# Crystals that contain germanium compared by mean nearest-neighbour distance and minimum direct gap

This entry covers 7 crystals that contain germanium. Their mean nearest-neighbour distance and minimum direct gap come from rSCAN calculations run in GPAW.

```
crystal  structure  mean nearest-neighbour distance (Å)  minimum direct gap (eV)
Si3Ge5       P-43m                                2.413                      0.8
SiGe         P-3m1                                2.399                      0.4
SiGe         P-6m2                                2.383                      0.8
Si7Ge         Pmm2                                2.360                      0.9
GeS2         I-42d                                2.227                      3.1
GeC         P6_3mc                                1.977                      3.5
GeC       wurtzite                                1.975                      3.3
```

A larger minimum direct gap tends to come with a smaller mean nearest-neighbour distance in this table. Si3Ge5 and SiGe (P-3m1) go against this: Si3Ge5 has a minimum direct gap of 0.8 eV and SiGe (P-3m1) one of 0.4 eV, but the mean nearest-neighbour distance is 2.413 Å for Si3Ge5 and 2.399 Å for SiGe (P-3m1), so that of Si3Ge5 is larger. Splitting the table helps here: 4 crystals contain silicon, with a mean minimum direct gap of 0.7 eV, against 3.3 eV for the others. The largest minimum direct gap belongs to GeC (P6_3mc), and the smallest to SiGe (P-3m1).